**Table of density of states near the Fermi level and Fermi velocity for crystals that contain gold**

LDA (VWN) calculations in FLEUR MaX-R8.1 gave the density of states near the Fermi level and Fermi velocity listed here for 16 crystals that contain gold. The crystal structures had been relaxed with PBEsol beforehand. Mean atomic masses were taken from the formulas and were not a result of the calculations.

| crystal | DOS within 0.2 eV of the Fermi level (states/eV per atom) | mean Fermi velocity (×10⁵ m/s) | mean atomic mass (u) |
|---|---|---|---|
| ZnAu (CsCl type) | 0.233 | 15.279 | 131 |
| CdAuSb (half-Heusler) | 0.291 | 9.158 | 144 |
| MgAgAuSn (F-43m) | 0.312 | 8.938 | 112 |
| Ga2Au (antifluorite) | 0.312 | 11.168 | 112 |
| Au3Pd (I4/mmm) | 0.327 | 9.163 | 174 |
| ScAu2 (I4/mmm) | 0.358 | 5.736 | 146 |
| CaCdAu2 (Heusler) | 0.379 | 9.321 | 137 |
| Zn2CoAu (P4/mmm) | 0.484 | 4.057 | 97 |
| Zn2CrAu (P4/mmm) | 0.532 | 3.661 | 95 |
| ZrAu2 (I4/mmm) | 0.547 | 2.524 | 162 |
| VZn2Au (P4/mmm) | 0.607 | 3.900 | 95 |
| YAu (CsCl type) | 0.616 | 6.050 | 143 |
| LuScGaAu (F-43m) | 0.700 | 3.702 | 122 |
| MnAu (CsCl type) | 0.715 | 5.487 | 126 |
| YbInAu2 (Heusler) | 1.156 | 3.406 | 170 |
| ScHfGaAu (F-43m) | 1.270 | 2.040 | 123 |

At the top of the range in density of states near the Fermi level stood ScHfGaAu with 1.270 states/eV per atom, and at the bottom ZnAu with 0.233 states/eV per atom. On the whole, a higher Fermi velocity went with a lower density of states near the Fermi level in this table. The comparison of MnAu with Zn2CrAu ran the other way. With 5.487 ×10⁵ m/s against 3.661 ×10⁵ m/s, MnAu had the higher Fermi velocity, yet its density of states near the Fermi level of 0.715 states/eV per atom was higher than the 0.532 states/eV per atom of Zn2CrAu. A further case was recorded for CaCdAu2 and MgAgAuSn. Of the two, CaCdAu2 had the higher Fermi velocity, at 9.321 ×10⁵ m/s against 8.938 ×10⁵ m/s. Its density of states near the Fermi level, however, was higher: 0.379 states/eV per atom for CaCdAu2 against 0.312 states/eV per atom for MgAgAuSn. The 3 crystals that contain scandium had a mean density of states near the Fermi level of 0.776 states/eV per atom, the others one of 0.501 states/eV per atom.